### Density and lattice parameter a of crystals of space group Pm-3n

Calculations with PBEsol, run in the unnamed code, provide the density and lattice parameter a of the 14 crystals of space group Pm-3n in the table below. The calculations do not produce the mean atomic mass. It follows from the formula.

| crystal | density (g/cm³) | a (Å) | mean atomic mass (u) |
|---|---|---|---|
| Mn3Si | 7.55 | 4.3946 | 48.22 |
| V | 6.40 | 4.7277 | 50.94 |
| Cr3Ga | 8.04 | 4.5348 | 56.43 |
| Ti3Sb | 6.45 | 5.1512 | 66.34 |
| Nb3Al | 7.46 | 5.1440 | 76.43 |
| AlRu3 | 9.98 | 4.7893 | 82.55 |
| V3Pt | 10.75 | 4.7542 | 86.98 |
| Nb3Au | 11.41 | 5.1741 | 118.92 |
| Ta3Al | 13.85 | 5.1509 | 142.46 |
| Ta3Si | 14.53 | 5.0722 | 142.73 |
| Ta3Ge | 15.26 | 5.1166 | 153.87 |
| Re3Ge | 18.01 | 4.8822 | 157.81 |
| Ta3Sn | 15.09 | 5.2603 | 165.39 |
| Ta3Pb | 16.65 | 5.3089 | 187.51 |

When we move to crystals whose mean atomic mass is higher, the density mostly becomes higher too. Ti3Sb runs against this tendency: its mean atomic mass is higher than that of Mn3Si (66.34 u against 48.22 u), yet its density is lower (6.45 g/cm³ against 7.55 g/cm³). Why is Ti3Sb less dense than Mn3Si even though its atoms are heavier? Its atoms take up more room, 17.1 Å³ per atom against 10.6 Å³, and this explains the result. When one element moves down its group and the rest stays the same, the density changes direction along the way: Ta3Si 14.53 g/cm³, Ta3Ge 15.26 g/cm³, Ta3Sn 15.09 g/cm³, Ta3Pb 16.65 g/cm³. The 5 crystals that contain tantalum have a mean density of 15.08 g/cm³, the others a mean of 9.56 g/cm³.